The table below lists the change in volume per atom, distance to the site's neighbours and substitution energy of 18 tantalum-doped crystals, calculated with SevenNet-0 in SevenNet.

```
crystal,crystal structure,defect,change in volume (%),mean distance to neighbours (Å),substitution energy (eV)
Hf2Al4C5,R-3m,"Ta-doped, cell of 33 atoms",-0.7,2.315,0.59
ZrMo2,cubic Laves,"Ta-doped, cell of 24 atoms",0.4,2.743,0.19
LiPb2BiO6,R3,"Ta-doped, cell of 30 atoms",0.6,2.022,-7.13
ZrAl3,I4/mmm,"Ta-doped, cell of 32 atoms",-1.2,2.869,0.59
Ir3W,P6_3/mmc,"Ta-doped, cell of 24 atoms",0.6,2.794,-1.10
ZrHf2TiO8,P-42m,"Ta-doped, cell of 48 atoms",-0.7,2.153,1.74
TiSiC2,P3m1,"Ta-doped, cell of 32 atoms",0.6,2.051,0.21
ZrHfSi2O8,I-4m2,"Ta-doped, cell of 48 atoms",-0.4,2.149,2.57
W2B,I4/mcm,"Ta-doped, cell of 24 atoms",0.4,2.797,-0.79
ZrHf3N4,Pm-3m,"Ta-doped, cell of 32 atoms",-0.9,2.249,1.39
Nb5C2N3,Cm,"Ta-doped, cell of 30 atoms",-0.1,2.241,-0.18
Al5CuWMo,P4/mmm,"Ta-doped, cell of 32 atoms",0.6,2.815,0.38
MoSiGe,I4mm,"Ta-doped, cell of 27 atoms",1.0,2.706,0.42
KLaRu2O6,Amm2,"Ta-doped, cell of 30 atoms",1.4,2.017,-6.45
GeO2,P4_2/mnm,"Ta-doped, cell of 48 atoms",1.9,1.991,-3.25
TiNbSi4,Amm2,"Ta-doped, cell of 30 atoms",0.2,2.704,0.44
V2CN,P4/mmm,"Ta-doped, cell of 32 atoms",2.8,2.131,-0.37
VCoNiSi3,R3m,"Ta-doped, cell of 24 atoms",1.1,2.456,-0.18
```

Of the crystals in the table, Ta-doped ZrHfSi2O8 has the highest substitution energy, at 2.57 eV, and Ta-doped LiPb2BiO6 has the lowest, at -7.13 eV. As a rule, though with exceptions, a crystal whose change in volume per atom is larger has a lower substitution energy. Among the crystals that break the pattern are Ta-doped MoSiGe and Ta-doped W2B, where a larger change in volume per atom for Ta-doped MoSiGe (1.0 % against 0.4 %) goes with a higher substitution energy (0.42 eV against -0.79 eV). A mean substitution energy of 1.57 eV is found for the 4 crystals that contain hafnium, compared with -1.23 eV for all other entries.